This memo covers 14 crystals of space group P-6m2. For each one the table gives elastic constant C11, bulk modulus, shear modulus and elastic constant C13, as calculated with MACE-MPA-0 in MACE 0.3.16.

| crystal | C11 (GPa) | bulk modulus (GPa) | shear modulus (GPa) | C13 (GPa) |
|---|---|---|---|---|
| KSr2AsCl2 | 44.41 | 22.16 | 11.18 | 6 |
| Zn2TeSe | 73.60 | 62.04 | 8.58 | 46 |
| InNiSn2 | 81.67 | 55.92 | 17.42 | 45 |
| InCoSn2 | 93.46 | 60.44 | 20.96 | 46 |
| Na2CdSnO4 | 112.69 | 63.85 | 22.45 | 31 |
| KZn4AsO3 | 128.87 | 59.92 | 25.19 | 27 |
| CaZnO2 | 136.42 | 99.69 | 34.12 | 62 |
| Cu3Pd3Sn2 | 158.60 | 113.75 | 38.69 | 87 |
| AlNi3Bi | 177.21 | 118.89 | 38.28 | 61 |
| Ta2P3 | 201.51 | 142.94 | 68.57 | 107 |
| YSc2AlO6 | 215.52 | 143.41 | 47.48 | 87 |
| Au2PtIr | 329.05 | 193.93 | 41.79 | 125 |
| TaVN2 | 456.45 | 255.76 | 104.91 | 126 |
| TaMo3N4 | 615.49 | 391.59 | 181.20 | 254 |

Sorting by shear modulus mostly sorts by elastic constant C11 as well: crystals with a higher shear modulus generally show a higher elastic constant C11. Compare Ta2P3 with Au2PtIr: Ta2P3 has the higher shear modulus, 68.57 GPa against 41.79 GPa, and still its elastic constant C11 is lower, 201.51 GPa against 329.05 GPa. TaMo3N4 comes out on top for shear modulus with 181.20 GPa, while Zn2TeSe sits at the bottom with 8.58 GPa.